### Band gaps for a set of crystals of space group Pmn2_1 that contain sulfur

We calculated the band gaps for 8 crystals of space group Pmn2_1 that contain sulfur using r2SCAN in GPAW, and the results are gathered in the table. Structures were relaxed with PBEsol first, and the properties were then calculated on those fixed structures with a different method. The mean atomic mass is not a calculated result. It follows directly from the chemical formula.

| crystal | band gap (eV) | mean atomic mass (u) |
|---|---|---|
| CrCS | 0.00 | 32.02 |
| HfMoS5 | 0.00 | 62.11 |
| CoSbS | 0.00 | 70.92 |
| TiMoS5 | 0.00 | 43.45 |
| Pb2SeS | 0.46 | 131.36 |
| LiGaSeS | 1.14 | 46.92 |
| CdPbS2 | 1.36 | 95.93 |
| LiGaS2 | 1.94 | 35.20 |

Within this table, the mean atomic mass and the band gap look unrelated.